This brief covers 19 point defects in crystals that contain lanthanum. Their distance to the site's neighbours and maximum gap near the Fermi level, as listed in the table, were calculated with PBEsol in the unnamed plane-wave code.

| crystal | crystal structure | defect | mean distance to neighbours (Å) | max. gap near the Fermi level (eV) |
|---|---|---|---|---|
| LiLa2FeO6 | R-3 | S-doped, cell of 40 atoms | 2.174 | 0.4 |
| La3FeO6 | R3 | 16.7% N | 1.768 | 0.7 |
| LaSc2RuO6 | R3 | 12.5% Zr | 2.111 | 1.4 |
| LaBi2IO4 | P4/mmm | Mg-doped, cell of 32 atoms | 2.073 | 1.6 |
| LaAlO3 | R-3c | 7.14% Ru | 2.000 | 2.0 |
| LaCuO2 | R-3m | H-doped, cell of 32 atoms | 1.506 | 2.0 |
| LaN3O6 | R3m | Sr-doped, cell of 50 atoms | 2.647 | 2.1 |
| LaYNb2O8 | C2 | Re-doped, cell of 24 atoms | 1.890 | 2.2 |
| LaCO | C2/m | Ti-doped, cell of 24 atoms | 1.992 | 2.3 |
| La2Ti2O7 | Cmc2_1 | Ga-doped, cell of 44 atoms | 1.963 | 2.7 |
| Ba2LaTaO6 | R-3 | S-doped, cell of 30 atoms | 2.538 | 2.8 |
| La2O3 | P-3m1 | Eu-doped, cell of 45 atoms | 2.445 | 3.0 |
| Ba2LaNbO6 | C2/m | 25% Sn | 2.076 | 3.1 |
| LaTaO4 | Cmc2_1 | Sn-doped, cell of 24 atoms | 2.054 | 3.3 |
| LaGaO3 | R-3c | Cd-doped, cell of 30 atoms | 2.148 | 3.3 |
| La2MgHfO6 | P2_1/c | N-doped, cell of 40 atoms | 2.134 | 3.4 |
| LaY3O6 | P3m1 | Zr-doped, cell of 40 atoms | 2.098 | 3.8 |
| La2MgGeO6 | R-3 | Al-doped, cell of 40 atoms | 1.904 | 4.4 |
| LaLuF6 | P2/m | Hf-doped, cell of 32 atoms | 2.200 | 6.5 |

For these crystals, distance to the site's neighbours and maximum gap near the Fermi level vary largely independently of one another.